## Calculated density and volume per atom for crystals of space group P6_3/m

Listed are 14 crystals of space group P6_3/m with their density and volume per atom, as calculated with PBE in CP2K. The mean atomic mass column follows directly from each formula and was not calculated.

```
crystal,mean atomic mass (u),density (g/cm³),volume per atom (Å³)
Ta3Te4,150.46,9.43,26.50
Si3As4,54.85,3.55,25.63
Sc3Ru2,67.40,5.61,19.96
V3Te4,94.75,6.56,24.00
Nb3S4,58.14,4.92,19.61
Ge3As4,73.94,4.40,27.90
Ge3N4,39.13,5.05,12.86
Sb3Te4,125.10,5.64,36.84
Si3N4,20.04,3.13,10.63
LaI3,129.90,5.13,42.07
LaBr3,94.66,4.84,32.47
Nb3Te4,112.73,6.95,26.94
Sb3S4,70.50,4.52,25.89
Sn3N4,58.88,5.62,17.41
```

The volume per atom is largest for LaI3, at 42.07 Å³, and smallest for Si3N4, at 10.63 Å³. In most cases, the mean atomic mass increases as the volume per atom does.

The trend does not hold for LaBr3 and Ta3Te4. With 32.47 Å³ against 26.50 Å³, the volume per atom of LaBr3 is larger, while its mean atomic mass, 94.66 u against 150.46 u, is lower. The series V3Te4 24.00 Å³, Nb3Te4 26.94 Å³, Ta3Te4 26.50 Å³ varies one element down a group, and the volume per atom rises at some steps and falls at others. The 3 crystals that contain nitrogen have a mean volume per atom of 13.63 Å³, the others one of 27.98 Å³.